The effective electron mass and volume per atom of crystals of three elements from calculation

This table covers 11 crystals of three elements. For each of them it gives the effective electron mass and volume per atom. The values come from optB88-vdW calculations run in CP2K.

| crystal | electron mass (mₑ) | volume per atom (Å³) |
|---|---|---|
| NaInSe2 (R-3m) | 0.104 | 24.9 |
| Nb2Pd3Se8 (Pbam) | 0.620 | 23.4 |
| Al6SbP5 (P3m1) | 0.372 | 22.2 |
| WMoSe4 (Pmma) | 0.703 | 21.6 |
| Sn2SeS3 (P3m1) | 0.350 | 24.6 |
| Cs3LiF4 (Pm-3m) | 0.552 | 25.3 |
| MgZn3Te4 (P3m1) | 0.088 | 31.2 |
| AlPS4 (I-4) | 0.778 | 22.2 |
| Rb4SeS (P4/mmm) | 0.308 | 41.1 |
| ZrNCl (R-3m) | 0.846 | 17.4 |
| MgBrF (P6_3/mmc) | 0.376 | 24.1 |

The volume per atom and the effective electron mass tend to move in opposite directions. This holds for most entries. An exception appears with Cs3LiF4 and Al6SbP5. With 25.3 Å³, Cs3LiF4 has the larger volume per atom, while Al6SbP5 has 22.2 Å³. The effective electron mass of Cs3LiF4, 0.552 mₑ, is larger than the 0.372 mₑ of Al6SbP5. Taken together, the 3 crystals that contain sulfur average 29.3 Å³ in volume per atom. The remaining crystals average 23.8 Å³.